The table below lists the density, formation energy and volume per atom of 10 crystals that contain silicon, calculated with MACE-MPA-0 in MACE. The column for mean atomic mass follows from each formula and is not an output of the calculations.

| crystal | density (g/cm³) | formation energy (eV/atom) | volume per atom (Å³) | mean atomic mass (u) |
|---|---|---|---|---|
| SiGe2 (fluorite) | 4.9 | 0.3749 | 19.544 | 57.8 |
| ZrSi2O6 (C222) | 2.6 | -3.0108 | 17.497 | 27.0 |
| Ti4Pt4Si3Ge (P-43m) | 9.0 | -0.9296 | 17.345 | 94.1 |
| HfMoSi4 (P4/mmm) | 7.5 | -0.4551 | 14.355 | 64.5 |
| Co2Pt5RuSi8 (Cm) | 10.3 | -0.6482 | 14.268 | 88.7 |
| Hf2SiC (Pmc2_1) | 11.6 | -0.3588 | 14.200 | 99.3 |
| Nb2W2Si7Ge (Pm) | 8.0 | -0.3845 | 14.170 | 68.6 |
| ZrHfSi2O8 (Amm2) | 5.3 | -2.7825 | 11.869 | 37.8 |
| Zr3Si3N8 (R-3m) | 5.0 | -0.9681 | 11.202 | 33.6 |
| Hf2SiGeO8 (C2/m) | 7.6 | -2.8864 | 10.672 | 48.8 |

Density and mean atomic mass tend to rise together here, with some exceptions. One exception: ZrHfSi2O8 has the higher density (5.3 g/cm³ against 4.9 g/cm³ for SiGe2), yet its mean atomic mass (37.8 u) is lower than that of SiGe2 (57.8 u). Why is SiGe2 less dense than ZrHfSi2O8 when its atoms are heavier? Each atom takes up more room, 19.544 Å³ against 11.869 Å³, and that accounts for it.